For 6 crystals of space group P2/m that contain molybdenum, the formation energy and mean nearest-neighbour distance were calculated with AM05, using SIESTA, and are given below.

| crystal | formation energy (eV/atom) | mean nearest-neighbour distance (Å) |
|---|---|---|
| HfW2MoO8 | -2.2402 | 1.9779 |
| TaMo3 | -0.0977 | 2.7267 |
| TiMo7 | -0.0757 | 2.6992 |
| NbMo3 | -0.0748 | 2.7277 |
| WMo3 | -0.0053 | 2.7142 |
| NiMo3 | 0.1315 | 2.5936 |

Sorting the crystals by formation energy did not bring the mean nearest-neighbour distances into any clear order.